None of the numbers below were measured. The density and mean nearest-neighbour distance of these 12 crystals that contain magnesium were calculated with SevenNet-0 in SevenNet 0.13.0. One property here is not a result of the calculations at all: the mean atomic mass follows from the formula alone.

| crystal | mean atomic mass (u) | density (g/cm³) | mean nearest-neighbour distance (Å) |
|---|---|---|---|
| MgSiSnO5 (Amm2) | 31.4 | 4.5 | 1.89 |
| BaMg2As2 (P-3m1) | 67.2 | 4.0 | 2.85 |
| Mg5CuO6 (Cm) | 23.4 | 3.4 | 2.03 |
| Mg3HgSe2S2 (P3m1) | 61.9 | 3.9 | 2.52 |
| MgCu2SeS2 (P3m1) | 49.1 | 4.0 | 2.30 |
| MgTe (rock salt) | 76.0 | 4.7 | 2.99 |
| MgMn2Co (F-43m) | 48.3 | 5.9 | 2.60 |
| MgSiO3 (Cmcm) | 20.1 | 4.0 | 1.86 |
| Mg2Zn3O5 (Imm2) | 32.5 | 4.4 | 2.00 |
| MgCdO2 (P3m1) | 42.2 | 4.8 | 2.05 |
| LiMgBi (half-Heusler) | 80.1 | 5.5 | 2.86 |
| Mg2ZnO3 (P-6m2) | 27.0 | 3.9 | 2.03 |

Of all the crystals here, MgTe has the largest mean nearest-neighbour distance (2.99 Å) and MgSiO3 the smallest (1.86 Å). Look down the table and a trend appears: crystals whose mean nearest-neighbour distance is larger usually have a mean atomic mass that is higher. Compare Mg5CuO6 with MgSiSnO5. Mg5CuO6 has a larger mean nearest-neighbour distance, 2.03 Å against 1.89 Å, and still its mean atomic mass, at 23.4 u, is lower than that of MgSiSnO5, at 31.4 u.